**Computed outward shift of the neighbours and gap between filled and empty levels, point defects in crystals that contain oxygen**

For 10 point defects in crystals that contain oxygen, the outward shift of the neighbours and gap between filled and empty levels below were calculated with PBEsol in CP2K.

```
crystal    crystal structure                                      defect  mean outward shift of neighbours (Å)  gap between filled and empty levels (eV)
InAgPt3O8                R3m   O vacancy (site 4 of 4), cell of 25 atoms                                  -0.2                                      0.40
AlInO3              P6_3/mmc         Al-on-In antisite, cell of 40 atoms                                  -0.2                                      2.02
SiGeO4                C222_1         Si-on-Ge antisite, cell of 24 atoms                                  -0.1                                      4.45
Sc2GaInO6              P-3m1         Ga-on-Sc antisite, cell of 30 atoms                                  -0.1                                      2.00
Ta2O5                   Pbam   O vacancy (site 1 of 3), cell of 27 atoms                                   0.0                                      0.21
SrO                rock salt                 O vacancy, cell of 31 atoms                                   0.1                                      0.27
ZrHf3O8                I-42m  Hf vacancy (site 1 of 2), cell of 23 atoms                                   0.3                                      0.00
HfTi3O8                 P2/m  Ti vacancy (site 1 of 2), cell of 23 atoms                                   0.3                                      0.00
CaRu2O6                P-31m         Ca-on-Ru antisite, cell of 27 atoms                                   0.3                                      0.00
BSbO4                    I-4                Sb vacancy, cell of 23 atoms                                   0.4                                      0.02
```

Averaged over the 3 crystals that contain indium, the outward shift of the neighbours is -0.2 Å, against 0.2 Å for the others. Crystals with a larger outward shift of the neighbours mostly have a smaller gap between filled and empty levels.

The Si-on-Ge antisite in SiGeO4 and the O vacancy in InAgPt3O8 go against it. Although the outward shift of the neighbours of the Si-on-Ge antisite in SiGeO4 (-0.1 Å) is larger than that of the O vacancy in InAgPt3O8 (-0.2 Å), its gap between filled and empty levels (4.45 eV) is larger than the 0.40 eV of the O vacancy in InAgPt3O8. Likewise, the Sb vacancy in BSbO4 has a larger outward shift of the neighbours than the Hf vacancy in ZrHf3O8, 0.4 Å compared with 0.3 Å, and still its gap between filled and empty levels is larger, 0.02 eV compared with 0.00 eV.